A table of density, elastic constant C44 and Debye temperature for crystals that contain nitrogen

Here we look at 8 crystals that contain nitrogen. For each one, the table gives the density, elastic constant C44 and Debye temperature, calculated with PBE using VASP 6.6.1.

```
crystal          density (g/cm³)  C44 (GPa)  elastic Debye temperature (K)
MgHg2N2 (P-3m1)           10.255      28.65                         241.68
InBiN2 (P4/mmm)            9.543      73.03                         365.13
MgSnN2 (P-4m2)             4.978      88.77                         481.00
Ga2PN (P-4m2)              4.794      81.60                         483.32
ScIn3N4 (Pm-3m)            7.272     122.46                         523.10
Al4P3N (P-43m)             2.518      72.07                         600.96
Ti3CN2 (P-3m1)             5.192     201.29                         935.51
Si3N4 (I-43d)              3.412     210.06                        1023.94
```

As a rule, crystals with a higher Debye temperature have a lower density, though the rule does not hold in every case. ScIn3N4 does not follow this pattern. Its Debye temperature of 523.10 K is higher than the 481.00 K of MgSnN2, yet its density, 7.272 g/cm³, is higher than that of MgSnN2 (4.978 g/cm³).

Likewise, Ti3CN2 and Ga2PN do not fit the tendency. The Debye temperature of Ti3CN2 (935.51 K) is higher than that of Ga2PN (483.32 K), while the density of Ti3CN2 (5.192 g/cm³) is higher than the density of Ga2PN (4.794 g/cm³). The density spans a range from 2.518 g/cm³ for Al4P3N up to 10.255 g/cm³ for MgHg2N2. These are the lowest and highest values in the table.